## Table: band gaps for crystals of three elements

Below are calculated band gaps for 13 crystals of three elements. The method throughout is revPBE+D3(BJ), and the code is CP2K 2026.2. The atomic positions and cell shapes used here were obtained earlier with PBEsol. The mean atomic mass column is taken from the formula, not from any of the runs.

```json
[
  {"crystal": "ZnAl2O4", "structure": "spinel", "band gap (eV)": 4.152, "mean atomic mass (u)": 26.19},
  {"crystal": "Cu3Ag3Sn2", "structure": "Pmm2", "band gap (eV)": 0.000, "mean atomic mass (u)": 93.96},
  {"crystal": "CuAu3Sn4", "structure": "C2/m", "band gap (eV)": 0.000, "mean atomic mass (u)": 141.16},
  {"crystal": "Li4HN", "structure": "I4_1/a", "band gap (eV)": 2.200, "mean atomic mass (u)": 7.13},
  {"crystal": "CaMgSi", "structure": "Pnma", "band gap (eV)": 0.000, "mean atomic mass (u)": 30.82},
  {"crystal": "AlGa2N3", "structure": "Cc", "band gap (eV)": 2.603, "mean atomic mass (u)": 34.74},
  {"crystal": "Ba3Sn2Te7", "structure": "I4/mmm", "band gap (eV)": 0.000, "mean atomic mass (u)": 128.55},
  {"crystal": "GaAgO2", "structure": "I-42d", "band gap (eV)": 0.000, "mean atomic mass (u)": 52.40},
  {"crystal": "ZnSiN2", "structure": "P3m1", "band gap (eV)": 0.797, "mean atomic mass (u)": 30.37},
  {"crystal": "AlCuAg", "structure": "P3m1", "band gap (eV)": 0.000, "mean atomic mass (u)": 66.13},
  {"crystal": "GaAgO2", "structure": "P6_3/mmc", "band gap (eV)": 0.750, "mean atomic mass (u)": 52.40},
  {"crystal": "BaSiN2", "structure": "Cmce", "band gap (eV)": 3.015, "mean atomic mass (u)": 48.36},
  {"crystal": "GaAlN2", "structure": "Pm", "band gap (eV)": 3.064, "mean atomic mass (u)": 31.18}
]
```

Crystals with a larger band gap tend to have a lower mean atomic mass, though this is a tendency and not a strict rule. For GaAgO2 (P6_3/mmc) and CaMgSi the rule breaks down. The band gap is 0.750 eV for GaAgO2 (P6_3/mmc) and 0.000 eV for CaMgSi, while the mean atomic mass is 52.40 u for GaAgO2 (P6_3/mmc) and 30.82 u for CaMgSi, so the mean atomic mass of GaAgO2 (P6_3/mmc) is higher. A further exception comes from comparing BaSiN2 with ZnSiN2. For band gap, BaSiN2 reaches 3.015 eV and ZnSiN2 reaches 0.797 eV, so the band gap of BaSiN2 is larger. Even so, the mean atomic mass of BaSiN2 (48.36 u) is higher than that of ZnSiN2 (30.37 u). The 5 crystals that contain nitrogen have a mean band gap of 2.336 eV. The others average 0.613 eV. With revPBE+D3(BJ), calculated band gaps usually come out smaller than measured ones.